### Crystals of space group I4/m that contain nitrogen: elastic constant C33, lattice parameter c and band gap

Set: 7 crystals of space group I4/m that contain nitrogen. Quantities: elastic constant C33, lattice parameter c and band gap. Source: PBEsol calculations in the unnamed code. The mean atomic mass was not computed in these runs. It is set by the composition.

```
crystal  mean atomic mass (u)  C33 (GPa)   c (Å)  band gap (eV)
Sc4InN5                    36     377.04  4.4959          0.924
Sc4GaN5                    32     388.65  4.4415          0.505
Y4HfN5                     60     400.70  4.7707          0.000
Sc4AlN5                    28     408.26  4.4226          0.190
HfTi4N4                    47     464.30  4.1984          0.000
ZrTi4N5                    35     602.50  4.2970          0.000
Nb5CN4                     53     725.56  4.3685          0.000
```

A higher elastic constant C33 usually goes with a smaller band gap in this table. Compare Sc4AlN5 and Y4HfN5. Sc4AlN5 has the higher elastic constant C33, 408.26 GPa against 400.70 GPa. Its band gap, 0.190 eV, is still larger than the 0.000 eV of Y4HfN5.

Group 1: the 3 crystals that contain scandium, mean elastic constant C33 391.32 GPa. Group 2: all others, mean elastic constant C33 548.26 GPa. Only one element is swapped, moving down its group. The elastic constant C33 goes down step by step: Sc4AlN5 408.26 GPa, Sc4GaN5 388.65 GPa, Sc4InN5 377.04 GPa. Of all entries, Nb5CN4 shows the highest elastic constant C33, 725.56 GPa. At the other end is Sc4InN5, with 377.04 GPa.